### Results for crystals that contain nitrogen: mean nearest-neighbour distance, density and formation energy

We calculated the mean nearest-neighbour distance, density and formation energy of 13 crystals that contain nitrogen with PBE+D3(BJ), using VASP. The results are collected in the table. Unlike the other columns, the mean atomic mass is taken from the formula, not from the calculations.

```
crystal    structure  mean nearest-neighbour distance (Å)  density (g/cm³)  mean atomic mass (u)  formation energy (eV/atom)
B4PN3           Pmm2                                 1.51             2.32                    15                      -0.519
B8P3N5          P3m1                                 1.63             2.51                    16                      -0.381
ScAl2B3N6       Amm2                                 1.62             3.21                    18                      -0.751
AlGa2N3         P3m1                                 1.92             5.45                    35                      -0.610
NaAlBrN          R3m                                 2.11             2.63                    36                      -0.143
Ge3N4          I-43d                                 1.87             5.58                    39                      -0.039
Sr3GaN3       P6_3/m                                 2.19             4.68                    54                      -0.753
MoN           P6_3mc                                 2.14             9.21                    55                      -0.544
InCuNCl          R3m                                 2.32             6.13                    57                       0.057
InAgNCl          R3m                                 2.44             6.51                    68                      -0.028
Mo2N            R-3m                                 2.13             9.65                    69                      -0.330
HgSnN2         P-6m2                                 2.11             8.10                    87                       1.095
InAuNCl          R3m                                 2.47             8.54                    90                       0.266
```

The largest mean nearest-neighbour distance in the table belongs to InAuNCl, at 2.47 Å. The smallest belongs to B4PN3, at 1.51 Å. In most cases, the crystals with a higher mean atomic mass are also those with a larger mean nearest-neighbour distance. Compare HgSnN2 with Sr3GaN3. The mean atomic mass of HgSnN2 is higher (87 u against 54 u), while its mean nearest-neighbour distance is smaller (2.11 Å against 2.19 Å), contrary to the tendency. Along InCuNCl 2.32 Å, InAgNCl 2.44 Å, InAuNCl 2.47 Å, where only one element moves down its group, the mean nearest-neighbour distance rises step by step.